The surface energy, mean nearest-neighbour distance and work function given below for 9 films with (001) faces were obtained from PBEsol calculations performed with CP2K.

| crystal | crystal structure | film | surface energy (J/m²) | mean nearest-neighbour distance (Å) | work function (eV) |
|---|---|---|---|---|---|
| NiB(001) | Cmcm | 10.4 Å | 2.86 | 1.93 | 5.3 |
| SnSb(001) | rock salt | 6.1 Å | 0.25 | 2.96 | 4.7 |
| CoNiAs2(001) | Pnnm | 3.6 Å | 0.93 | 2.33 | 4.7 |
| WMo2Si6(001) | C222 | 6.6 Å | 2.30 | 2.53 | 4.6 |
| Hg2As3I(001) | C2/c | 12.5 Å | 0.56 | 2.59 | 4.4 |
| Co2SiGe(001) | P2_1 | 4.6 Å | 2.11 | 2.27 | 4.4 |
| CoWP(001) | Pnma | 6.7 Å | 2.93 | 2.24 | 4.4 |
| Ta2NbC3(001) | Immm | 14.3 Å | 3.84 | 2.17 | 4.3 |
| PdGe(001) | Pnma | 12.7 Å | 1.42 | 2.51 | 4.3 |

The values of surface energy span the interval between 0.25 J/m², for SnSb(001), and 3.84 J/m², for Ta2NbC3(001). In most cases, a crystal whose mean nearest-neighbour distance is larger has a surface energy that is lower. A comparison of WMo2Si6(001) and CoNiAs2(001) runs against this tendency. WMo2Si6(001) has the larger mean nearest-neighbour distance of the two (2.53 Å against 2.33 Å), while its surface energy (2.30 J/m²) is higher than that of CoNiAs2(001) (0.93 J/m²).